### Crystals of space group R3m: calculated minimum direct gaps

The following table summarises minimum direct gaps for 18 crystals of space group R3m. The values were computed in GPAW 26.7.0 at the HSE06@PBE level. All calculations were performed on structures relaxed with r2SCAN+D3(BJ). The column of mean atomic mass is derived from the chemical formula alone.

| crystal | minimum direct gap (eV) | mean atomic mass (u) |
|---|---|---|
| MgZnBrN | 2.495 | 45.9 |
| MoS2 | 2.192 | 53.4 |
| GaInS2 | 1.831 | 62.2 |
| Ga2SeS | 2.071 | 62.6 |
| Al2TeSe | 2.015 | 65.1 |
| GaInSeS | 1.558 | 73.9 |
| Ga2TeS | 1.127 | 74.8 |
| MoSe2 | 1.929 | 84.6 |
| InSbSe3 | 0.811 | 94.7 |
| AgBiPCl | 1.952 | 95.8 |
| GaTe | 1.266 | 98.7 |
| MoTeSe | 1.821 | 100.8 |
| In2TeSe | 0.570 | 109.1 |
| W4Se7S | 1.849 | 110.0 |
| InTe | 0.848 | 121.2 |
| Bi2Sb2Te5Se | 0.593 | 137.8 |
| HgPbSe2 | 1.221 | 141.4 |
| CdPbTe2 | 1.006 | 143.7 |

Values of the minimum direct gap range from 0.570 eV for In2TeSe to 2.495 eV for MgZnBrN. A larger minimum direct gap mostly goes with a lower mean atomic mass. The tendency does not hold for W4Se7S compared with Ga2TeS. With minimum direct gap values of 1.849 eV and 1.127 eV, their mean atomic masses are 110.0 u and 74.8 u, so the mean atomic mass of W4Se7S is higher. The tendency is also broken by AgBiPCl and GaInSeS: the minimum direct gap is larger for AgBiPCl (1.952 eV) than for GaInSeS (1.558 eV), yet the mean atomic mass of AgBiPCl, 95.8 u, is higher than the 73.9 u found for GaInSeS. GaInS2 and W4Se7S have nearly the same minimum direct gap (1.831 eV and 1.849 eV) but clearly different values of the mean atomic mass (62.2 u and 110.0 u). A mean minimum direct gap of 1.156 eV is obtained for the 8 crystals that contain tellurium, compared with 1.791 eV for the rest.